### Comparing substitution energy and change in volume per atom among zirconium-doped crystals that contain nitrogen

Using the unnamed code with r2SCAN, the substitution energy and change in volume per atom were calculated for 16 zirconium-doped crystals that contain nitrogen, and the results are gathered in the table.

```
crystal	crystal structure	defect	substitution energy (eV)	change in volume (%)
Hf5TiN6	P-3m1	Zr-doped, cell of 48 atoms	-0.087	0.158
Hf2CN	P-3m1	Zr-doped, cell of 36 atoms	0.028	0.225
TaNO	P2_1/c	Zr-doped, cell of 24 atoms	0.568	1.540
HfNbCN	R3m	Zr-doped, cell of 28 atoms	-1.190	1.069
Y3Sc4N7	R3m	Zr-doped, cell of 42 atoms	-0.730	-1.100
Ti2N	I4_1/amd	Zr-doped, cell of 30 atoms	0.434	1.579
InAlN2	I-42d	Zr-doped, cell of 32 atoms	-1.944	0.916
HfMoCN	P3m1	Zr-doped, cell of 36 atoms	0.042	0.202
WN	WC type	Zr-doped, cell of 36 atoms	-3.738	0.943
Ta2NbN3	P-62c	Zr-doped, cell of 36 atoms	-1.302	0.795
TiTaNb2N4	P3m1	Zr-doped, cell of 32 atoms	-0.905	0.806
MoN	P6_3mc	Zr-doped, cell of 32 atoms	-1.871	1.301
ScInN2	R-3m	Zr-doped, +1.6% biaxial strain in the (0001) plane, cell of 28 atoms	-3.317	0.283
HfTi4N5	R-3m	Zr-doped, cell of 40 atoms	0.026	0.158
HfTi3C2N2	Pm	Zr-doped, cell of 32 atoms	0.394	1.976
Hf4TiC2N3	R3m	Zr-doped, cell of 30 atoms	0.201	0.339
```

Within this table, the change in volume per atom and the substitution energy show no clear relation to each other. The largest change in volume per atom in the table belongs to Zr-doped HfTi3C2N2 (1.976 %), and the smallest to Zr-doped Y3Sc4N7 (-1.100 %).

Here the defects carry no charge, and their energies assume that atoms are exchanged with the pure elements.